Formation energy and effective electron mass of crystals of space group Imm2

The following table gathers 6 crystals of space group Imm2, together with their formation energy and effective electron mass as calculated at the PBE level in VASP. Unlike the other columns, the mean atomic mass was not calculated but simply follows from the formula of each crystal.

```
crystal      formation energy (eV/atom)  mean atomic mass (u)  electron mass (mₑ)
KLaZr2O6                         −3.209                    46                1.07
SrTi2PbO6                        −2.740                    49                0.82
Hf3Ti3N8                         −1.476                    57                0.40
SnPb4Te3SeS                      −0.414                   144                0.14
Ga4InN5                          −0.323                    46                0.10
Zn6CdO7                          −1.359                    44                0.08
```

As for the formation energy, the two ends of the range are marked by Ga4InN5 with −0.323 eV/atom and by KLaZr2O6 with −3.209 eV/atom. There is a general tendency in the table for the formation energy to decrease as the effective electron mass increases. You can see an exception in SnPb4Te3SeS and Zn6CdO7: SnPb4Te3SeS has the larger effective electron mass of the two, 0.14 mₑ compared with 0.08 mₑ, and still its formation energy (−0.414 eV/atom) is higher than that of Zn6CdO7 (−1.359 eV/atom). Averaged over the 3 crystals that contain oxygen, the formation energy comes to −2.436 eV/atom, compared with −0.738 eV/atom for the rest of the table.